Worked example: longitudinal speed of sound, transverse speed of sound and mean nearest-neighbour distance of crystals that contain iridium

The longitudinal speed of sound, transverse speed of sound and mean nearest-neighbour distance of 7 crystals that contain iridium were calculated with PET-OMAD-S. The program was UPET. The results are in the table.

```
crystal             longitudinal speed of sound (km/s)  transverse speed of sound (km/s)  mean nearest-neighbour distance (Å)
CaZrIr4 (Pmma)                                     4.6                              2.38                                2.718
Al3Ir (P-6m2)                                      4.7                              2.19                                2.621
CaZrIr4 (F-43m)                                    4.8                              2.44                                2.762
PtIrSi2 (Pmn2_1)                                   5.0                              2.61                                2.401
PdIr3 (Cu3Au type)                                 5.2                              2.86                                2.713
Al3CoIr2 (P-3m1)                                   5.5                              2.97                                2.514
Al4Rh3Ir (Im-3m)                                   5.9                              3.28                                2.576
```

The longitudinal speed of sound and the transverse speed of sound mostly rise together. A crystal with a higher longitudinal speed of sound usually has a higher transverse speed of sound. Compare Al3Ir and CaZrIr4 (Pmma). The longitudinal speed of sound is higher for Al3Ir, 4.7 km/s against 4.6 km/s. Still, the transverse speed of sound of Al3Ir is lower, 2.19 km/s against 2.38 km/s. Split the table in two. The 3 crystals that contain aluminium have a mean longitudinal speed of sound of 5.4 km/s. The rest have 4.9 km/s. Al4Rh3Ir has the highest longitudinal speed of sound in the table, 5.9 km/s. The lowest longitudinal speed of sound belongs to CaZrIr4 (Pmma), with 4.6 km/s.